Computed degree of spin polarisation near the Fermi level, formation energy, density and volume per atom of selected crystals that contain manganese

This table contains 10 crystals that contain manganese together with their degree of spin polarisation near the Fermi level, formation energy, density and volume per atom, each calculated with PBEsol as implemented in VASP 6.6.1.

```
crystal            degree of spin polarisation (%)  formation energy (eV/atom)  density (g/cm³)  volume per atom (Å³)
MnFeB2 (Pmc2_1)                                 60                       −0.51             6.93                   7.9
V2Mn3Ga2Co (R3m)                                76                       −0.31             8.34                  11.6
MnCoRu2Ge2 (P3m1)                               72                       −0.23            10.03                  12.7
Mn4AlGa3 (Pmmm)                                 28                       −0.18             7.41                  12.8
Mn3Zn4Re (P4/mmm)                               25                        0.21             9.65                  13.2
ZrMnNi2 (Amm2)                                   9                       −0.13             7.74                  14.1
Sr2MnO3 (Immm)                                  21                       −2.45             5.37                  14.3
MnCdO2 (P3m1)                                   65                       −1.11             5.68                  14.6
MnAl2 (P4/mmm)                                   5                       −0.18             3.87                  15.6
ZrMnGa2 (Cmmm)                                   2                       −0.32             7.52                  15.8
```

Among the listed crystals, the degree of spin polarisation near the Fermi level is highest for V2Mn3Ga2Co (76 %) and lowest for ZrMnGa2 (2 %). For most pairs of crystals in the table, the one with the higher degree of spin polarisation near the Fermi level has the smaller volume per atom. An exception is MnCdO2: its degree of spin polarisation near the Fermi level is higher than that of Mn3Zn4Re (65 % against 25 %), yet its volume per atom is larger (14.6 Å³ against 13.2 Å³). The same deviation occurs for MnCoRu2Ge2 relative to MnFeB2. The higher degree of spin polarisation near the Fermi level belongs to MnCoRu2Ge2 (72 % vs. 60 %), but its volume per atom is larger (12.7 Å³ vs. 7.9 Å³).